Here are 10 niobium vacancies with their density of states near the Fermi level and defect formation energy. Every value was computed with PBEsol, and the runs were done in VASP 6.6.1.

```
crystal   crystal structure                                      defect  DOS within 0.4 eV of the Fermi level (states/eV per atom)  defect formation energy (eV)
TiNbAlC               P-3m1                Nb vacancy, cell of 31 atoms                                                       0.43                          4.47
TaNbAsP                Imm2                Nb vacancy, cell of 35 atoms                                                       0.39                          4.32
NbO                   Pm-3m                Nb vacancy, cell of 23 atoms                                                       0.37                         -2.31
NbGe2                P6_222                Nb vacancy, cell of 26 atoms                                                       0.37                          2.92
Nb2CO                  R-3m                Nb vacancy, cell of 27 atoms                                                       0.32                          0.69
HfNb3C4                R-3m  Nb vacancy (site 1 of 2), cell of 31 atoms                                                       0.30                          6.22
Ta4NbC5                R-3m                Nb vacancy, cell of 39 atoms                                                       0.30                          4.81
HfTaNbN3             P2_1/m                Nb vacancy, cell of 23 atoms                                                       0.28                          0.97
HfNbCN                  R3m                Nb vacancy, cell of 27 atoms                                                       0.25                          3.73
Ta2Nb3N5              P-6m2  Nb vacancy (site 1 of 2), cell of 39 atoms                                                       0.23                          4.03
```

Among these crystals, the Nb vacancy in HfNb3C4 has the highest defect formation energy, at 6.22 eV, while the Nb vacancy in NbO has the lowest defect formation energy, at -2.31 eV. Across this set, knowing the density of states near the Fermi level of a crystal says little about its defect formation energy.

All defects here are neutral. Their energies are for atoms exchanged with the pure elements.